## Exercise: comparing transverse speed of sound and elastic constant C33 across crystals of space group R3

In this exercise we look at 18 crystals of space group R3. For each one, the transverse speed of sound and elastic constant C33 were calculated with MACE-MPA-0, using MACE.

```
crystal         transverse speed of sound (km/s)  C33 (GPa)
ZnGeSn2O6                                    2.7      189.5
Ru4Si3Sn                                     3.2      264.9
Li4TaNb2BiO12                                3.3      198.7
Zr2FeCuO6                                    3.0      190.1
Gd2AlGaO6                                    2.9      257.9
Sc3AlO6                                      4.8      270.1
Ti3CuAgP6TeO24                               3.1      135.5
Ti2MnCdO6                                    3.3      230.4
AlFe2BiO6                                    3.1      227.9
LiSn2SbO6                                    2.6      137.2
NaHf2BiO6                                    2.9      175.4
BaSc2SnO6                                    3.3      185.9
LiTa2AgO6                                    2.8      197.0
TiCd2SnO6                                    2.5      167.4
BaCdSn2O6                                    2.4      125.2
Sc3InO6                                      4.0      246.0
GaFeBi2O6                                    2.3      134.3
GaFe3O6                                      3.5      240.0
```

- As a rule, transverse speed of sound and elastic constant C33 move together in this table. A higher transverse speed of sound tends to come with a higher elastic constant C33, though not in every case.
- An exception appears with BaSc2SnO6 and Gd2AlGaO6. Although BaSc2SnO6 has the higher transverse speed of sound (3.3 km/s against 2.9 km/s), its elastic constant C33 of 185.9 GPa is lower than the 257.9 GPa of Gd2AlGaO6.
- The 3 crystals that contain aluminium have a mean elastic constant C33 of 252.0 GPa. For the others, the mean is 187.8 GPa.
- The elastic constant C33 ranges from 125.2 GPa for BaCdSn2O6 up to 270.1 GPa for Sc3AlO6.